For 10 crystals of space group I-4 that contain phosphorus, the Debye temperature, elastic constant C12 and longitudinal speed of sound were calculated with PET-OMat-S, using UPET 0.3.1. The results are given in the table below. The mean atomic mass is given by the formula of each crystal and does not come from the calculations.

```
crystal    elastic Debye temperature (K)  mean atomic mass (u)  C12 (GPa)  longitudinal speed of sound (km/s)
LiZnPO4                           424.90                    24         37                                5.56
Al4SbAsP2                         399.38                    46         50                                6.10
Cd2SiSnP4                         318.06                    62         46                                4.98
LiBePS4                           382.84                    25         15                                5.48
Zn2SiSnP4                         410.94                    50         50                                5.86
MgCdSn2P4                         302.57                    62         42                                4.85
AlGa4P5                           439.88                    46         43                                6.23
SrCdSn2P4                         177.11                    70         41                                3.73
BPO4                              738.99                    18        -38                                7.53
Ga5As4P                           332.73                    68         36                                4.90
```

Crystals with a higher Debye temperature tend to have a higher longitudinal speed of sound as well. The tendency does not hold for every pair. For LiZnPO4, the Debye temperature is higher than for Al4SbAsP2 (424.90 K and 399.38 K), but the longitudinal speed of sound is lower (5.56 km/s and 6.10 km/s). Separating the 3 crystals that contain cadmium from the rest gives a mean Debye temperature of 265.91 K for the former and 447.09 K for the latter.